**Crystals that contain yttrium: formation energy, elastic constant C11 and maximum zone-centre phonon frequency without LO shift**

UPET was used to calculate formation energy, elastic constant C11 and maximum zone-centre phonon frequency without LO shift at the PET-OMat-S level for 14 crystals that contain yttrium, and the table reports the values obtained.

| crystal | structure | formation energy (eV/atom) | C11 (GPa) | max. phonon at Γ, no LO shift (cm⁻¹) |
|---|---|---|---|---|
| Y2AlInN4 | P3m1 | -1.00 | 166.7 | 725.8 |
| CeYCo6B4 | P6/mmm | -0.49 | 363.6 | 666.1 |
| YAlN2 | P-3m1 | -1.27 | 317.1 | 654.8 |
| YSc2N3 | I4/mmm | -1.85 | 355.5 | 572.8 |
| Y2In3N5 | I4/mmm | -0.56 | 275.0 | 557.7 |
| YCoIrSi2 | I-4m2 | -0.96 | 272.6 | 446.6 |
| YFeNiSi2 | I-4m2 | -0.77 | 240.9 | 407.2 |
| GdYN2 | P-6m2 | -1.62 | 161.8 | 405.4 |
| Y2Se2S | P-6m2 | -1.73 | 89.1 | 363.1 |
| Y2AlCo2As | P4mm | -0.64 | 119.2 | 334.8 |
| CaYMg4 | P-6m2 | -0.09 | 63.9 | 306.1 |
| YMgBiSb | P4/nmm | -0.54 | 74.0 | 229.1 |
| Y2CdPdSn4 | P4/mmm | -0.56 | 78.0 | 186.8 |
| YCoPb5 | P4/mmm | 0.00 | 60.2 | 119.6 |

The data show a tendency for a higher maximum zone-centre phonon frequency without LO shift to go with a higher elastic constant C11. Compare Y2AlInN4 (maximum zone-centre phonon frequency without LO shift 725.8 cm⁻¹, elastic constant C11 166.7 GPa) with YSc2N3 (maximum zone-centre phonon frequency without LO shift 572.8 cm⁻¹, elastic constant C11 355.5 GPa). Here the crystal with the higher maximum zone-centre phonon frequency without LO shift has the lower elastic constant C11. For the subset of 5 crystals that contain nitrogen, the average maximum zone-centre phonon frequency without LO shift is 583.3 cm⁻¹. The complementary subset averages 339.9 cm⁻¹. The largest value of maximum zone-centre phonon frequency without LO shift is found for Y2AlInN4, the smallest for YCoPb5. The two values are 725.8 cm⁻¹ and 119.6 cm⁻¹.